Crystals of space group Pmmm that contain selenium: lattice parameter c, lattice parameter b and band gap

Calculations with r2SCAN in GPAW gave the lattice parameter c, lattice parameter b and band gap of 6 crystals of space group Pmmm that contain selenium. The table shows the results. The mean atomic mass is not a calculated result. It follows from the formula.

| crystal | mean atomic mass (u) | c (Å) | b (Å) | band gap (eV) |
|---|---|---|---|---|
| Pb4TeSeS2 | 137.44 | 8.73 | 6.1858 | 0.4 |
| Pb4SeS3 | 125.49 | 8.52 | 6.0198 | 0.6 |
| Mg3HgTe2Se2 | 85.83 | 8.29 | 5.7058 | 0.0 |
| Mg3PtTe2Se2 | 85.14 | 8.01 | 5.6257 | 0.0 |
| Mg3SnTe2Se2 | 75.60 | 8.26 | 5.9833 | 0.0 |
| Mg3CdTe2Se2 | 74.81 | 8.19 | 5.7450 | 0.6 |

In most cases, a larger lattice parameter c comes with a larger lattice parameter b. An exception is Mg3HgTe2Se2. Its lattice parameter c of 8.29 Å is larger than the 8.26 Å of Mg3SnTe2Se2. Its lattice parameter b of 5.7058 Å is smaller than the 5.9833 Å of Mg3SnTe2Se2. The lattice parameter b ranges from 5.6257 Å for Mg3PtTe2Se2 to 6.1858 Å for Pb4TeSeS2.